# Table of product of resistivity and mean free path, maximum zone-centre phonon frequency without LO shift, Drude plasma energy and mean nearest-neighbour distance for crystals that contain silver

Below are 7 crystals that contain silver. The product of resistivity and mean free path, maximum zone-centre phonon frequency without LO shift, Drude plasma energy and mean nearest-neighbour distance in the table come from PBEsol calculations run in VASP 6.6.1.

\begin{tabular}{lrrrr}
\hline
crystal & resistivity × mean free path (×10⁻¹⁶ Ω m²) & max. phonon at Γ, no LO shift (cm⁻¹) & Drude plasma energy (eV) & mean nearest-neighbour distance (Å) \\
\hline
LiInAg2 (Heusler) & 9.42 & 305 & 8.216 & 2.8172 \\
AgSn3 (P-3m1) & 8.82 & 124 & 8.116 & 3.0523 \\
Cu4AgSn (F-43m) & 9.19 & 319 & 6.762 & 2.5917 \\
NiAgIr2 (P4/mmm) & 5.30 & 239 & 6.728 & 2.6501 \\
Cu2AgRh (P3m1) & 7.71 & 249 & 6.670 & 2.5686 \\
Ag3Pt (I4/mmm) & 11.32 & 189 & 6.545 & 2.8240 \\
AgPt (P4/nmm) & 8.23 & 189 & 6.021 & 2.7704 \\
\hline
\end{tabular}

The maximum zone-centre phonon frequency without LO shift and the mean nearest-neighbour distance tend to move in opposite directions in this table. Compare LiInAg2 with NiAgIr2: at 305 cm⁻¹ against 239 cm⁻¹, the maximum zone-centre phonon frequency without LO shift of LiInAg2 is higher, while its mean nearest-neighbour distance of 2.8172 Å is larger than the 2.6501 Å of NiAgIr2.